# Films with (100) faces, calculated density of states near the Fermi level and work function

For 12 films with (100) faces we calculated the density of states near the Fermi level and work function with PBEsol in VASP 6.6.1. The values are set out in the following table.

```
crystal	crystal structure	film	DOS within 0.2 eV of the Fermi level (states/eV per atom)	work function (eV)
CaZnNiP2(100)	I-4m2	3.9 Å	0.7	4.420
CoAuSi2(100)	Pmn2_1	3.5 Å	0.5	4.811
BaLi2Ga2(100)	I4/mmm	4.9 Å	0.6	2.494
Zr2Hf3TiN6(100)	C2/m	14.2 Å	0.4	3.271
Si2GeC(100)	P-4m2	8.7 Å	0.2	4.467
Al4Ag(100)	C2/m	12.3 Å	0.4	4.376
TiSi(100)	–	13 Å, Si at the surface	0.5	2.978
WMoSi4(100)	C2/m	4.0 Å	0.8	4.777
HfGeTe(100)	–	10 Å, Ge at the surface	0.3	4.403
La2Co2SiSn(100)	–	8 Å, Sn at the surface	0.6	3.200
NbGa3(100)	I4/mmm	7.5 Å	0.5	4.489
Ta5Nb3Pd(100)	–	10 Å, Nb at the surface	1.1	3.775
```

- In this table there is no clear relationship between work function and density of states near the Fermi level.
- The work function hardly differs between CaZnNiP2(100) and Si2GeC(100) (4.420 eV, 4.467 eV), whereas the density of states near the Fermi level does (0.7 states/eV per atom, 0.2 states/eV per atom).
- At the top of the range for work function is CoAuSi2(100), with 4.811 eV. At the bottom is BaLi2Ga2(100), with 2.494 eV.